**Band gap, volume per atom and density, crystals that contain sulfur**

Band gap, volume per atom and density were calculated for 10 crystals that contain sulfur with HSE06 in the unnamed plane-wave code and are collected below.

| crystal | band gap (eV) | volume per atom (Å³) | density (g/cm³) |
|---|---|---|---|
| WMoS6 (P4/n) | 1.89 | 26.736 | 3.67 |
| BaS3 (P-42_1m) | 2.48 | 25.136 | 3.86 |
| Y2S3 (P-3m1) | 2.66 | 23.335 | 3.90 |
| InS (rock salt) | 0.00 | 22.338 | 5.46 |
| SrCu2SiS4 (I-42m) | 2.62 | 20.030 | 3.84 |
| Hf2S (P6_3/mmc) | 0.00 | 19.383 | 11.11 |
| AlWS4 (Cmmm) | 0.00 | 18.912 | 4.96 |
| AlCuS2 (R-3m) | 2.55 | 18.637 | 3.44 |
| HfS (NiAs type) | 0.00 | 16.842 | 10.38 |
| CoS (NiAs type) | 0.00 | 12.232 | 6.18 |

In most rows a higher density goes with a smaller band gap. Exception: Y2S3 has the higher density (3.90 g/cm³ vs 3.67 g/cm³ for WMoS6), but its band gap is larger (2.66 eV vs 1.89 eV).